For 10 crystals of space group R3 that contain oxygen, we collect here the lattice parameter a, elastic constant C11 and effective hole mass as obtained from PBEsol calculations carried out in the unnamed plane-wave code.

| crystal | a (Å) | C11 (GPa) | hole mass (mₑ) |
|---|---|---|---|
| Li7TaO6 | 5.523 | 164.2 | 1.124 |
| Li4TaV2BiO12 | 5.085 | 185.2 | 1.609 |
| LaSc2GaO6 | 5.419 | 294.5 | 1.758 |
| Sc3InO6 | 5.355 | 309.4 | 2.171 |
| MgCdGeSnO6 | 5.252 | 319.9 | 1.947 |
| Lu4ScAl2GaO12 | 5.318 | 324.0 | 1.819 |
| ScAlIn2O6 | 5.274 | 324.2 | 1.544 |
| Mg2SiSnO6 | 5.042 | 349.4 | 2.172 |
| Mg2TiSiO6 | 4.921 | 370.2 | 1.704 |
| AlGa3O6 | 4.944 | 402.7 | 1.457 |

The lattice parameter a ranges from 4.921 Å for Mg2TiSiO6 to 5.523 Å for Li7TaO6. The elastic constant C11 and the lattice parameter a broadly move in opposite directions: where the elastic constant C11 is higher, the lattice parameter a is usually smaller. Not every pair follows this pattern. Although Lu4ScAl2GaO12 has a higher elastic constant C11 than Li4TaV2BiO12, 324.0 GPa versus 185.2 GPa, its lattice parameter a of 5.318 Å is larger than that of Li4TaV2BiO12, which is 5.085 Å. If we separate the 4 crystals that contain scandium from the rest, their mean lattice parameter a is 5.341 Å, against 5.128 Å for the others.